Below are the mean nearest-neighbour distance, elastic constant C13 and shear modulus of 16 crystals of four elements, obtained from r2SCAN calculations in the unnamed code.

```
crystal    structure  mean nearest-neighbour distance (Å)  C13 (GPa)  shear modulus (GPa)
Ti2NbCN2        P3m1                                2.134        181                  194
TiAlIrRu        P4mm                                2.611        146                  119
Zn2SiSnO6         R3                                1.869        141                  111
HfPtRuSi2      I-4m2                                2.464        140                   98
Ti2Mo2CN       I-4m2                                2.018        136                   81
Ti2VCN2       I4/mmm                                2.078        129                  205
HfTaNb2C4     P4/mmm                                2.255        128                  215
ScAlIn2O6      P-6m2                                2.001        120                   76
ScAl2InN4       P3m1                                1.959        116                   69
AlGaIn2O6         R3                                1.974        102                   93
TaWSi2Ge2     P4/mmm                                2.644         96                  161
AlGaAg2O4       R-3m                                1.993         75                   55
Zn2CdHgS4       P3m1                                2.404         46                   23
Ca2CdHgS4       P3m1                                2.597         37                    8
GaInCdSe4        I-4                                2.485         27                   19
BaSr3Sb2O       I4mm                                2.921         22                   27
```

Crystals with a higher elastic constant C13 tend to have a higher shear modulus as well. Ti2Mo2CN is an exception: its elastic constant C13 is higher than that of TaWSi2Ge2 (136 GPa against 96 GPa), yet its shear modulus is lower (81 GPa against 161 GPa). Of the crystals listed, 3 contain cadmium. Their elastic constant C13 averages 37 GPa, that of the others 118 GPa.